Here I collect 11 crystals with the half-Heusler structure and give their band gap and volume per atom, each calculated with vdW-DF-cx using SIESTA.

| crystal | band gap (eV) | volume per atom (Å³) |
|---|---|---|
| SrMgGe | 0.864 | 28.71 |
| LiMgCd | 0.000 | 21.73 |
| ScPdSb | 0.260 | 21.14 |
| ZrPtSi | 1.368 | 18.91 |
| ScNiSb | 0.317 | 18.61 |
| HfPtSi | 1.315 | 18.59 |
| ScPdP | 0.581 | 17.63 |
| TiPtSi | 0.912 | 16.86 |
| NiIrSi | 0.000 | 14.00 |
| CoRuSi | 0.000 | 13.66 |
| VCoSi | 0.578 | 13.09 |

The largest volume per atom in the table belongs to SrMgGe, at 28.71 Å³, and the smallest to VCoSi, at 13.09 Å³. The volume per atom and the band gap do not appear to be related in any clear way here. The mean volume per atom is 15.85 Å³ for the 6 crystals that contain silicon and 21.56 Å³ for all other crystals here.